# Computed values for crystals of three elements: Young's modulus and bulk modulus

The table lists the Young's modulus and bulk modulus of 17 crystals of three elements, calculated with PBEsol in the unnamed code. The mean atomic mass in the table is fixed by the formula of each crystal, so no calculation is needed for it.

```
crystal            mean atomic mass (u)  Young's modulus (GPa)  bulk modulus (GPa)
V3CN2 (Immm)                      32.14                  470.1                 332
ScTaC2 (Fd-3m)                    62.48                  444.2                 248
HfIrSi (P-62m)                   132.93                  304.6                 233
LaRu3B2 (P6/mmm)                  77.29                  271.7                 229
W2SiC (Pmm2)                     101.94                  264.4                 263
TaAgPt3 (Cm)                     174.81                  249.1                 245
PtWSi (Pnma)                     135.67                  241.9                 267
FeRu2Pb (Heusler)                116.30                  201.2                 208
Zn2SnO4 (Pbam)                    44.78                  160.8                 161
BaPt4Si4 (I4/m)                  114.44                  135.4                 137
Sc3AlN4 (P-43m)                   27.23                  133.9                 158
Si5Ge7Sn2 (Imm2)                  63.30                  113.8                  70
Ga2InAs3 (P6_3mc)                 79.84                   86.8                  63
NaMgF3 (Cmcm)                     20.86                   85.3                  65
CdSn4Se5 (I4/m)                   98.21                   66.1                  55
SiGeO4 (C222_1)                   27.45                   57.3                  17
Rb2KF3 (C2/c)                     44.50                   39.5                  30
```

Crystals with a higher bulk modulus tend to have a higher Young's modulus as well, though not without exception. The trend does not hold for PtWSi and HfIrSi. Although PtWSi has the higher bulk modulus, 267 GPa compared with 233 GPa, its Young's modulus of 241.9 GPa is lower than that of HfIrSi, 304.6 GPa. TaAgPt3 and LaRu3B2 also go against the tendency. The bulk modulus of TaAgPt3 is higher, 245 GPa compared with 229 GPa, but its Young's modulus is lower, with 249.1 GPa against 271.7 GPa for LaRu3B2. ScTaC2 and TaAgPt3 almost share a bulk modulus (248 GPa, 245 GPa), while their Young's modulus values, 444.2 GPa and 249.1 GPa, lie clearly apart.